Below are the minimum direct gap, ionisation energy and electron affinity for 17 single layers. I obtained every value from HSEsol calculations run in VASP. The crystal structures used here had already been relaxed with PBE before I ran these calculations.

```
crystal        minimum direct gap (eV)  ionisation energy (eV)  electron affinity (eV)
V2Sn3O8                            3.2                     6.3                   3.192
GeSe                               3.2                     4.8                   3.266
Ge4Te3Se                           1.3                     4.6                   3.378
WSe2                               2.1                     5.6                   3.541
Al2SeS                             3.4                     6.6                   3.855
MoSe2                              2.0                     5.8                   3.877
SbAsTe2Se                          0.9                     5.3                   4.314
Sc2Sb2Te3SeS2                      1.8                     5.7                   4.503
ZrPtSe4                            1.6                     6.0                   4.565
ZrSe2                              1.9                     6.2                   5.035
ZrS2                               2.6                     7.1                   5.096
SiSe2                              1.8                     6.2                   5.131
Bi2Se2S                            1.7                     6.5                   5.142
Sn2Se3S                            1.5                     6.6                   5.227
GeSnSe2S2                          1.0                     6.5                   5.600
Ti3SnS8                            0.5                     6.7                   6.242
ZrTiSn2S8                          1.5                     7.1                   6.243
```

On the whole, a larger electron affinity is mostly found in the crystals whose ionisation energy is higher. The trend fails for V2Sn3O8 and SbAsTe2Se. V2Sn3O8 leads in ionisation energy, 6.3 eV to 5.3 eV, and yet its electron affinity of 3.192 eV is smaller than the 4.314 eV of SbAsTe2Se. The 3 crystals that contain tellurium have a mean ionisation energy of 5.2 eV, while the others average 6.3 eV. I compared Al2SeS and GeSnSe2S2, whose ionisation energy is almost the same at 6.6 eV and 6.5 eV. Their electron affinity, however, is clearly different, 3.855 eV for the first and 5.600 eV for the second.